**Calculated maximum gap near the Fermi level and maximum atomic spin moment for point defects in crystals that contain selenium**

This table gives 8 point defects in crystals that contain selenium with their maximum gap near the Fermi level and maximum atomic spin moment, calculated in VASP with r2SCAN.

| crystal | crystal structure | defect | max. gap near the Fermi level (eV) | max. spin moment of an atom (μB) |
|---|---|---|---|---|
| CdSe | wurtzite | 12.5% Ti | 1.431 | 1.5 |
| Al4SeC2S | I-4 | Sb-doped, cell of 64 atoms | 0.927 | 0.2 |
| ZnCdSe2 | P3m1 | As-doped, cell of 36 atoms | 0.842 | 0.2 |
| ZnCd3Se4 | P-43m | V-doped, cell of 32 atoms | 0.634 | 2.5 |
| Sb3AsSe3 | R3m | S-doped, cell of 28 atoms | 0.622 | 0.1 |
| CrAgSe2 | R3m | Cu-doped, cell of 28 atoms | 0.423 | 3.2 |
| SnPb4TeSe4 | R3m | Se-on-Pb antisite (site 3 of 4), cell of 30 atoms | 0.355 | 0.6 |
| ZrSe2 | P2_1/c | 25% Nb | 0.202 | 0.8 |

Between maximum gap near the Fermi level and maximum atomic spin moment the table shows no evident link. Similar maximum gap near the Fermi level, different maximum atomic spin moment: V-doped ZnCd3Se4 at 0.634 eV and 2.5 μB, S-doped Sb3AsSe3 at 0.622 eV and 0.1 μB. The largest maximum atomic spin moment belongs to Cu-doped CrAgSe2 (3.2 μB), the smallest maximum atomic spin moment to S-doped Sb3AsSe3 (0.1 μB).